The values in this table come from PW91 calculations in GPAW and cover the net spin moment per atom and density of states near the Fermi level of 9 films that contain iron. All calculations use structures relaxed beforehand with PBE.

```
crystal        crystal structure                     film  net moment per atom (μB)  DOS within 0.2 eV of the Fermi level (states/eV per atom)
MnFe4(111)                     –   8 Å, Mn at the surface                       2.7                                                       1.38
FeReMo(001)                    –  13 Å, Re at the surface                       0.7                                                       1.01
Fe4Ni(111)                     –   8 Å, Ni at the surface                       2.2                                                       1.01
FeCo(100)                   C2/m                    8.5 Å                       2.3                                                       0.98
FeMo2(001)                     –  13 Å, Mo at the surface                       0.7                                                       0.92
Fe4Ag(111)                     –   8 Å, Ag at the surface                       2.0                                                       0.85
FeB(001)                       –    7 Å, B at the surface                       0.7                                                       0.81
KFe2As2(101)              I4/mmm                    7.2 Å                       0.6                                                       0.79
Ga2Fe5B3(001)                  –   7 Å, Ga at the surface                       0.7                                                       0.68
```

The largest net spin moment per atom belongs to MnFe4(111) (2.7 μB), the smallest to KFe2As2(101) (0.6 μB). Ranking the crystals by net spin moment per atom and by density of states near the Fermi level gives broadly similar orders, with a larger net spin moment per atom usually meaning a higher density of states near the Fermi level. The tendency does not hold between Fe4Ag(111) and FeReMo(001): the net spin moment per atom is 2.0 μB for Fe4Ag(111) and 0.7 μB for FeReMo(001), but the density of states near the Fermi level is 0.85 states/eV per atom for Fe4Ag(111) and 1.01 states/eV per atom for FeReMo(001), so Fe4Ag(111) has the lower density of states near the Fermi level.